### Formation energy and band gap computed for crystals of space group R-3

The table below lists the formation energy and band gap of 14 crystals of space group R-3, calculated with r2SCAN in VASP.

```
crystal    formation energy (eV/atom)  band gap (eV)
Y3Au4                          -0.961           0.00
RbSbF6                         -2.816           6.14
MgMn4S6                        -1.059           0.00
BaZrB2O6                       -3.206           4.82
TiZnCl6                        -1.550           2.07
Zr3Au4                         -0.568           0.00
Na2MgC2O6                      -2.076           5.21
GaInF6                         -2.856           5.51
LiAsO3                         -1.775           4.55
Y3ScO6                         -3.933           5.17
CoPtCl6                        -0.696           1.29
TaNb6N7                        -1.157           0.00
TiZnBr6                        -1.255           1.36
TiZnF6                         -3.291           4.56
```

- The formation energy is highest for Zr3Au4 and lowest for Y3ScO6, at -0.568 eV/atom and -3.933 eV/atom respectively.
- The formation energy and the band gap tend to run in opposite directions: where the formation energy is higher, the band gap is usually smaller.
- Compare RbSbF6 and Y3ScO6: the formation energy is -2.816 eV/atom for RbSbF6 and -3.933 eV/atom for Y3ScO6, so RbSbF6 has the higher formation energy. Its band gap, however, is larger: 6.14 eV against 5.17 eV.
- A further exception is Na2MgC2O6. Its formation energy is higher than that of TiZnF6 (-2.076 eV/atom against -3.291 eV/atom), yet its band gap is larger (5.21 eV against 4.56 eV).
- Averaged over the 3 crystals that contain fluorine, the formation energy is -2.988 eV/atom, compared with -1.658 eV/atom for the remaining crystals.
- In the series TiZnF6 -3.291 eV/atom, TiZnCl6 -1.550 eV/atom, TiZnBr6 -1.255 eV/atom, one element moves down a group of the periodic table, and the formation energy rises at each step.